Each row is one of 12 films that contain hafnium. The columns give the work function, mean nearest-neighbour distance, density of states near the Fermi level and surface energy. These are calculated values, obtained with PBEsol in GPAW.

```
crystal         crystal structure    film  work function (eV)  mean nearest-neighbour distance (Å)  DOS within 0.2 eV of the Fermi level (states/eV per atom)  surface energy (J/m²)
HfTa2C3(10-10)              P-3m1  11.0 Å                 4.5                               2.1133                                                        0.3                  4.080
ZrHf2WC4(010)                C2/m   4.8 Å                 3.7                               2.1498                                                        0.4                  3.517
ZrHf2C3(10-10)              P-3m1   8.5 Å                 3.9                               2.1872                                                        0.6                  4.234
ScHf2C3(10-10)              P-3m1  11.3 Å                 4.0                               2.1980                                                        0.4                  3.917
HfTiSi2(010)               Pmc2_1   5.1 Å                 4.2                               2.5027                                                        1.1                  2.570
Hf2Si3Ge(100)                  C2   8.8 Å                 4.1                               2.6075                                                        0.4                  1.889
HfGe2(001)                   Cmcm   5.6 Å                 4.3                               2.6427                                                        0.5                  1.526
HfAl2(10-10)             P6_3/mmc   9.0 Å                 4.0                               2.7089                                                        0.5                  1.865
Hf2Ge(101)                 I4/mcm   6.2 Å                 3.5                               2.7313                                                        0.9                  2.205
NaHfGa8(010)                 C2/m   4.5 Å                 3.9                               2.7503                                                        0.5                  0.697
ZrHfAu4(100)                 C2/m  13.1 Å                 5.2                               2.8627                                                        0.8                  1.797
Hf4ZnAu(100)                 C2/m  17.0 Å                 4.1                               2.8744                                                        1.1                  2.760
```

The highest surface energy belongs to ZrHf2C3(10-10) (4.234 J/m²). The lowest surface energy belongs to NaHfGa8(010) (0.697 J/m²). As a rule of thumb, a larger mean nearest-neighbour distance comes with a lower surface energy in this table. Some crystals do not follow it. Compare Hf4ZnAu(100) and HfGe2(001). Hf4ZnAu(100) has the larger mean nearest-neighbour distance, 2.8744 Å against 2.6427 Å. But its surface energy is higher, 2.760 J/m² against 1.526 J/m². A similar mean nearest-neighbour distance does not mean a similar surface energy. Hf2Ge(101) and NaHfGa8(010) have 2.7313 Å and 2.7503 Å, but 2.205 J/m² and 0.697 J/m².